# Table of net spin moments per atom: crystals that contain cobalt

The table lists net spin moments per atom for 8 crystals that contain cobalt, calculated with LDA in FLEUR MaX-R8.1. Before these calculations, each structure was relaxed with PBEsol. Mean atomic masses are fixed by the formulas and need no calculation.

| crystal | net moment per atom (μB) | mean atomic mass (u) |
|---|---|---|
| ScCoH2 (Pmmm) | 0.00 | 26 |
| Mn2CoNiSi2 (P-6m2) | 0.67 | 47 |
| AlFeCo2 (P4/mmm) | 1.15 | 50 |
| Fe4Co3Ni (Im-3m) | 2.04 | 57 |
| FeCo (CsCl type) | 2.15 | 57 |
| Co3Cu (R-3m) | 1.12 | 60 |
| CdCoSe2 (R3m) | 0.43 | 82 |
| Co4PdPt3 (Pmmm) | 1.06 | 116 |

No clear link between mean atomic mass and net spin moment per atom appears here. Mean net spin moment per atom: 1.78 μB for the 3 crystals that contain iron, 0.66 μB for the rest. The net spin moment per atom is largest for FeCo, at 2.15 μB, and smallest for ScCoH2, at 0.00 μB.